This screening covers 8 point defects in crystals that contain germanium. For each crystal, the density of states near the Fermi level, distance to the site's neighbours and change in volume per atom were computed at the PBE level using GPAW.

```
crystal  crystal structure                                           defect  DOS within 0.4 eV of the Fermi level (states/eV per atom)  mean distance to neighbours (Å)  change in volume (%)
Ge3Sn                 P3m1                                         11.1% Ga                                                      0.120                            2.489                 −1.36
HfGe                 P-3m1                                           25% As                                                      0.717                            2.553                  0.28
Si2GeC                 R3m                                          14.3% P                                                      0.172                            2.059                 −0.53
SiGePbC                R3m                                            25% P                                                      0.187                            2.237                  7.50
BaTiGe              P4/nmm  25% In, −1.6% biaxial strain in the (001) plane                                                      1.329                            2.789                  0.92
Mo5Ge3              I4/mcm                                         8.33% As                                                      0.710                            2.660                  0.04
LiGeB4                Pmmm                       Pb-doped, cell of 24 atoms                                                      0.259                            2.782                  7.57
Si4GeC3              P-43m                        B-doped, cell of 32 atoms                                                      0.176                            2.073                  0.84
```

The density of states near the Fermi level of BaTiGe with 25% In is the highest in this set, at 1.329 states/eV per atom. At the other end, Ge3Sn with 11.1% Ga has a density of states near the Fermi level of 0.120 states/eV per atom. The distance to the site's neighbours generally increases with the density of states near the Fermi level. This holds for most, though not necessarily all, of the crystals. Compare HfGe with 25% As with Pb-doped LiGeB4. The density of states near the Fermi level is 0.717 states/eV per atom for HfGe with 25% As and 0.259 states/eV per atom for Pb-doped LiGeB4. The distance to the site's neighbours, however, is 2.553 Å for HfGe with 25% As and 2.782 Å for Pb-doped LiGeB4, so that of HfGe with 25% As is smaller.